# Notes on crystals of space group P3m1 that contain nitrogen: lattice parameter a, band gap and formation energy

This table gives the lattice parameter a, band gap and formation energy of 10 crystals of space group P3m1 that contain nitrogen. The values are results of calculations with revTPSS in VASP 6.6.1.

```
crystal     a (Å)  band gap (eV)  formation energy (eV/atom)
YSc3In4N8   3.652            0.7                       -0.75
ScGaN2      3.395            2.0                       -0.99
B2PN        2.887            0.2                       -0.22
ScAlN2      3.347            3.1                       -1.44
ScInN2      3.576            1.3                       -0.76
HfTiCN      3.086            0.0                       -1.25
B2SbN       3.181            0.0                        0.80
Ga2SbN      3.163            0.0                       -0.06
Sc3GaIn4N8  3.523            0.7                       -0.59
Ga2AsN      3.581            0.0                       -0.07
```

Among these crystals, the formation energy of B2SbN is highest, namely 0.80 eV/atom. That of ScAlN2 is lowest, namely -1.44 eV/atom. An inverse trend is visible. Crystals with a higher formation energy mostly show a smaller band gap. Compare Sc3GaIn4N8 and HfTiCN. The formation energy of Sc3GaIn4N8 is higher, at -0.59 eV/atom against -1.25 eV/atom. Yet its band gap is larger: 0.7 eV against 0.0 eV.